Computed density of states near the Fermi level, defect formation energy and outward shift of the neighbours for point defects in crystals that contain hafnium

I calculated the density of states near the Fermi level, defect formation energy and outward shift of the neighbours of 10 point defects in crystals that contain hafnium with PBEsol, running the unnamed code, and set out the values in the table below.

| crystal | crystal structure | defect | DOS within 0.4 eV of the Fermi level (states/eV per atom) | defect formation energy (eV) | mean outward shift of neighbours (Å) |
|---|---|---|---|---|---|
| Hf3CN2 | Immm | Hf vacancy (site 2 of 2), cell of 29 atoms | 0.21 | 4.291 | 0.10 |
| Hf2Ta3C5 | R-3m | Ta-on-Hf antisite, cell of 30 atoms | 0.27 | 0.816 | −0.03 |
| HfNi2Si2 | I4/mmm | Hf vacancy, cell of 24 atoms | 0.59 | 4.087 | 0.00 |
| HfReSi | P-62m | Hf vacancy, cell of 26 atoms | 0.52 | 5.388 | −0.06 |
| HfPd3 | P6_3/mmc | Pd-on-Hf antisite (site 2 of 2), cell of 32 atoms | 0.30 | 4.633 | 0.00 |
| ZrHfWMo3 | R3m | W-on-Mo antisite, cell of 24 atoms | 0.55 | 0.009 | 0.01 |
| Hf3Al4C6 | R-3m | Hf vacancy (site 1 of 2), cell of 51 atoms | 0.24 | 8.991 | 0.08 |
| Hf4Ti3IrSi8 | Pm | Hf-on-Ti antisite (site 1 of 3), cell of 32 atoms | 0.43 | −0.036 | 0.05 |
| ZrHf2TiC2N2 | P4/mmm | Hf vacancy, cell of 31 atoms | 0.26 | 6.926 | 0.06 |
| HfCoNiSi2 | I-4m2 | Ni vacancy, cell of 24 atoms | 0.60 | 1.143 | −0.31 |

The largest outward shift of the neighbours in the table belongs to the Hf vacancy in Hf3CN2 and the smallest to the Ni vacancy in HfCoNiSi2. On the whole, crystals with a larger outward shift of the neighbours have a lower density of states near the Fermi level, although there are exceptions. I note an exception in the W-on-Mo antisite in ZrHfWMo3 and the Ta-on-Hf antisite in Hf2Ta3C5. Although the W-on-Mo antisite in ZrHfWMo3 has a larger outward shift of the neighbours (0.01 Å) than the Ta-on-Hf antisite in Hf2Ta3C5 (−0.03 Å), its density of states near the Fermi level of 0.55 states/eV per atom is higher than the 0.27 states/eV per atom found for the Ta-on-Hf antisite in Hf2Ta3C5. The 4 crystals that contain silicon have a mean outward shift of the neighbours of −0.08 Å, the others one of 0.04 Å.

Each defect is taken as neutral, and atoms are exchanged with the pure elements when computing its energy.